# Table of density of states near the Fermi level and density for crystals of two elements

This table lists the density of states near the Fermi level and density of 10 crystals of two elements, which I calculated with PBE in SIESTA.

| crystal | structure | DOS within 0.2 eV of the Fermi level (states/eV per atom) | density (g/cm³) |
|---|---|---|---|
| LiC | rock salt | 0.60 | 1.59 |
| NaSb | P4/mmm | 0.34 | 4.51 |
| InSe | rock salt | 0.53 | 6.03 |
| V4Ag5 | I4/mmm | 0.66 | 8.46 |
| NiCu5 | P4/mmm | 0.48 | 8.94 |
| TaV2 | cubic Laves | 1.37 | 10.31 |
| InPd4 | P-6m2 | 1.21 | 10.67 |
| OsMo3 | Pm-3n | 1.06 | 12.75 |
| Ni2Pt | P-3m1 | 1.63 | 13.46 |
| NbOs2 | cubic Laves | 1.04 | 16.21 |

Crystals with a higher density of states near the Fermi level mostly have a higher density as well. Against this tendency, the density of TaV2 (10.31 g/cm³) is lower than that of NbOs2 (16.21 g/cm³), although TaV2 has a higher density of states near the Fermi level (1.37 states/eV per atom against 1.04 states/eV per atom). The density is highest for NbOs2, at 16.21 g/cm³, and lowest for LiC, at 1.59 g/cm³.